**Table of maximum atomic spin moment and density of states near the Fermi level for single layers**

Values of maximum atomic spin moment and density of states near the Fermi level for 7 single layers are given below. They were computed with GPAW using LDA. Before the property calculations, each structure was relaxed with rev-vdW-DF2.

| crystal | max. spin moment of an atom (μB) | DOS within 0.2 eV of the Fermi level (states/eV per atom) |
|---|---|---|
| HfVTe2S2 | 1.0 | 0.685 |
| VFe2Se4 | 2.1 | 0.875 |
| Fe2AsI | 2.2 | 0.583 |
| HfCrTe2S2 | 2.4 | 0.406 |
| FeCuI4 | 3.4 | 1.010 |
| MnFeP2S6 | 3.8 | 0.884 |
| MnPSe3 | 4.0 | 0.425 |

Across the listed crystals, maximum atomic spin moment and density of states near the Fermi level vary without a clear connection.